Each row of the table is one of 17 crystals of four elements, and the columns give the shear modulus and bulk modulus. These numbers were not measured but calculated, with PET-OMat-S in UPET 0.3.1.

```
crystal,structure,shear modulus (GPa),bulk modulus (GPa)
NaAl2AgTe4,I-4,8.6,32.6
AlGaInTe3,C2/m,21.1,34.4
LiY3Cd2Pd2,R-3m,8.9,49.7
Si3Ge5SnPb,P1,37.1,55.4
Y3Sc3FeSb2,Amm2,33.5,62.0
SrCo2SeC,I4mm,61.8,83.0
Mn3CoNi2P3,Amm2,76.5,160.6
MnCoPdPt5,Pmm2,72.5,176.1
ScAlInN3,C2/m,117.1,198.6
NbCrW2P2,P4mm,120.7,201.1
ZrCrCN,R3m,134.2,231.5
Ta2Nb4CN2,C2,102.3,244.3
AlIrWMo,Pmmm,95.3,245.0
CoRuWMo,Pmmm,102.5,264.0
TiNb2CN2,Amm2,165.9,264.9
Ti2VCN2,P3m1,156.1,265.8
TaCrMo4N6,P3m1,191.9,316.5
```

The bulk modulus spans a range from 32.6 GPa for NaAl2AgTe4 up to 316.5 GPa for TaCrMo4N6. These are the lowest and highest values in the table. There is a tendency in the table: where the bulk modulus is higher, the shear modulus is usually higher as well. It is a tendency, not a strict law, so some crystals may not follow it. We can see an exception when we compare AlIrWMo with ScAlInN3. AlIrWMo has the higher bulk modulus (245.0 GPa against 198.6 GPa), and yet its shear modulus of 95.3 GPa is lower than the 117.1 GPa of ScAlInN3. Likewise, CoRuWMo and ZrCrCN do not fit the tendency. The bulk modulus of CoRuWMo (264.0 GPa) is higher than that of ZrCrCN (231.5 GPa), while the shear modulus of CoRuWMo (102.5 GPa) is lower than the shear modulus of ZrCrCN (134.2 GPa).